Below you'll find 7 crystals that contain sodium with their band gap and maximum zone-centre phonon frequency without LO shift. These are calculated values. The method was LDA, run in SIESTA 5.4.2. The mean atomic mass is not a result of the calculations. It follows from the formula.

| crystal | band gap (eV) | mean atomic mass (u) | max. phonon at Γ, no LO shift (cm⁻¹) |
|---|---|---|---|
| NaAuSe (P4/nmm) | 0.000 | 99.6 | 220 |
| NaAuS (P6_3/mmc) | 0.000 | 84.0 | 189 |
| NaCrSe2 (R-3m) | 0.668 | 58.2 | 267 |
| NaCrS2 (R-3m) | 0.562 | 34.8 | 324 |
| NaAlSi (P4/nmm) | 0.000 | 26.0 | 407 |
| Na2O (Pn-3m) | 0.663 | 20.7 | 466 |
| Na2O (rutile) | 1.077 | 20.7 | 372 |

Maximum zone-centre phonon frequency without LO shift and mean atomic mass mostly move in opposite directions. Where the maximum zone-centre phonon frequency without LO shift is higher, the mean atomic mass is usually lower. Compare NaAuSe with NaAuS. NaAuSe has the higher maximum zone-centre phonon frequency without LO shift of the two, 220 cm⁻¹ against 189 cm⁻¹. Its mean atomic mass is still higher, 99.6 u against 84.0 u. Na2O (Pn-3m) has the highest maximum zone-centre phonon frequency without LO shift in the table, at 466 cm⁻¹. NaAuS has the lowest, at 189 cm⁻¹.

With LDA, calculated band gaps usually come out smaller than measured ones.